Overview of elastic constant C13, Drude plasma energy and elastic constant C12 in crystals of space group I4/mmm

Here you will find 13 crystals of space group I4/mmm together with their elastic constant C13, Drude plasma energy and elastic constant C12. Every value comes from a PBEsol calculation run in the unnamed code.

| crystal | C13 (GPa) | Drude plasma energy (eV) | C12 (GPa) |
|---|---|---|---|
| Nb2MoCN2 | 139.6 | 8.16 | 311.6 |
| TiNb2CN2 | 124.5 | 7.49 | 292.8 |
| Ta2PtRu | 204.8 | 6.31 | 266.2 |
| ZrNb2CN2 | 111.5 | 7.40 | 264.5 |
| Ti2MoCN2 | 127.2 | 6.44 | 260.8 |
| Pt3Re | 250.3 | 5.92 | 259.1 |
| Ta2AgRu | 176.9 | 5.79 | 256.5 |
| TiIr3 | 229.1 | 5.12 | 236.5 |
| Ta3Pd2 | 174.2 | 5.12 | 229.7 |
| Pd3Mo | 190.9 | 4.70 | 211.8 |
| Zr2VN3 | 109.8 | 5.99 | 202.0 |
| Hf2TaC3 | 108.5 | 5.64 | 170.8 |
| Sc2PC2 | 47.6 | 4.58 | 115.6 |

On the whole, Drude plasma energy and elastic constant C12 rise together here: a higher Drude plasma energy usually comes with a higher elastic constant C12. One exception is Zr2VN3. Its Drude plasma energy is higher than that of TiIr3 (5.99 eV against 5.12 eV), yet its elastic constant C12 is lower (202.0 GPa against 236.5 GPa). Of all entries, Sc2PC2 has the lowest Drude plasma energy and Nb2MoCN2 the highest, at 4.58 eV and 8.16 eV respectively. The mean Drude plasma energy is 7.68 eV for the 3 crystals that contain niobium and 5.56 eV for all the others.